Lattice parameter a and density of crystals of space group I-42m that contain tellurium

This table holds the lattice parameter a and density that I calculated for 8 crystals of space group I-42m that contain tellurium. The calculations were done with SevenNet-l3i5 in SevenNet. Unlike the other values, the mean atomic mass follows from the formula alone.

```json
[
  {"crystal": "ZnCu2SiTe4", "mean atomic mass (u)": 91.4, "a (Å)": 6.034, "density (g/cm³)": 5.59},
  {"crystal": "Hg4TeS3", "mean atomic mass (u)": 128.3, "a (Å)": 6.166, "density (g/cm³)": 7.28},
  {"crystal": "CdCu2SiTe4", "mean atomic mass (u)": 97.2, "a (Å)": 6.201, "density (g/cm³)": 5.64},
  {"crystal": "CdCu2GeTe4", "mean atomic mass (u)": 102.8, "a (Å)": 6.248, "density (g/cm³)": 5.79},
  {"crystal": "MgZn3Te4", "mean atomic mass (u)": 91.4, "a (Å)": 6.270, "density (g/cm³)": 4.92},
  {"crystal": "CdCu2SnTe4", "mean atomic mass (u)": 108.6, "a (Å)": 6.321, "density (g/cm³)": 5.79},
  {"crystal": "MgAg2GeTe4", "mean atomic mass (u)": 102.9, "a (Å)": 6.396, "density (g/cm³)": 5.18},
  {"crystal": "NaMn2InTe4", "mean atomic mass (u)": 94.8, "a (Å)": 6.676, "density (g/cm³)": 4.48}
]
```

I find the highest density for Hg4TeS3 (7.28 g/cm³) and the lowest for NaMn2InTe4 (4.48 g/cm³). On the whole, a higher mean atomic mass goes with a higher density in this table. MgAg2GeTe4 and CdCu2SiTe4 are an exception. MgAg2GeTe4 has the higher mean atomic mass (102.9 u against 97.2 u). Yet its density is lower, at 5.18 g/cm³ against 5.64 g/cm³. Although the atoms of MgAg2GeTe4 are heavier than those of CdCu2SiTe4, MgAg2GeTe4 is the less dense of the two. This follows from the volume per atom, which is 33.01 Å³ for MgAg2GeTe4 and 28.65 Å³ for CdCu2SiTe4. Since density is mean atomic mass over that volume, the extra room outweighs the extra mass.

The results do not establish that all of these crystals can be made. Some of them are only known on paper.